Crystals that contain platinum: effective hole mass, density and effective electron mass

Using the unnamed code at the r2SCAN level, we calculated the effective hole mass, density and effective electron mass of 6 crystals that contain platinum. The values are listed below. The mean atomic mass needs no calculation, since it follows from the formula alone.

| crystal | hole mass (mₑ) | density (g/cm³) | mean atomic mass (u) | electron mass (mₑ) |
|---|---|---|---|---|
| Hf2AlPt2Sb (I-42d) | 0.527 | 12.093 | 149.3 | 0.737 |
| TiPtSn (half-Heusler) | 0.697 | 10.137 | 120.6 | 0.611 |
| Zr4PdPt3Ge4 (P-43m) | 0.393 | 9.565 | 112.3 | 0.923 |
| Ti4Pd3PtGe4 (P-43m) | 0.731 | 7.954 | 83.0 | 1.042 |
| SrPtTeO6 (P312) | 3.195 | 6.564 | 56.3 | 2.553 |
| Zr2PtSnS8 (C2/m) | 0.748 | 4.563 | 62.7 | 0.438 |

- As the mean atomic mass becomes higher, the density mostly becomes higher too, with some exceptions.
- The trend does not hold everywhere. Compare Zr2PtSnS8 and SrPtTeO6, with a mean atomic mass of 62.7 u and 56.3 u respectively. Although Zr2PtSnS8 has the higher mean atomic mass, its density of 4.563 g/cm³ is lower than the 6.564 g/cm³ found for SrPtTeO6.
- Why is Zr2PtSnS8 less dense than SrPtTeO6 despite its heavier atoms? Its atoms occupy more room, 22.83 Å³ per atom compared with 14.23 Å³, and density is the mean atomic mass divided by the volume per atom.